Calculated band gap and elastic constant C13 for elemental crystals

Below are band gap and elastic constant C13 for 6 elemental crystals. Every value comes from LDA calculations done in the unnamed plane-wave code.

<table>
<tr><th>crystal</th><th>structure</th><th>band gap (eV)</th><th>C13 (GPa)</th></tr>
<tr><td>S</td><td>P3_221</td><td>1.3</td><td>21.88</td></tr>
<tr><td>Se</td><td>P3_121</td><td>0.2</td><td>35.86</td></tr>
<tr><td>Se</td><td>P3_221</td><td>0.2</td><td>36.39</td></tr>
<tr><td>Mg</td><td>I4/mmm</td><td>0.0</td><td>36.90</td></tr>
<tr><td>Al</td><td>hcp</td><td>0.0</td><td>58.74</td></tr>
<tr><td>Al</td><td>P6_3/mmc</td><td>0.0</td><td>61.48</td></tr>
</table>

Sorting by band gap roughly reverses the order by elastic constant C13, with a larger band gap usually meaning a lower elastic constant C13. Range of elastic constant C13: from 21.88 GPa for S up to 61.48 GPa for Al (P6_3/mmc).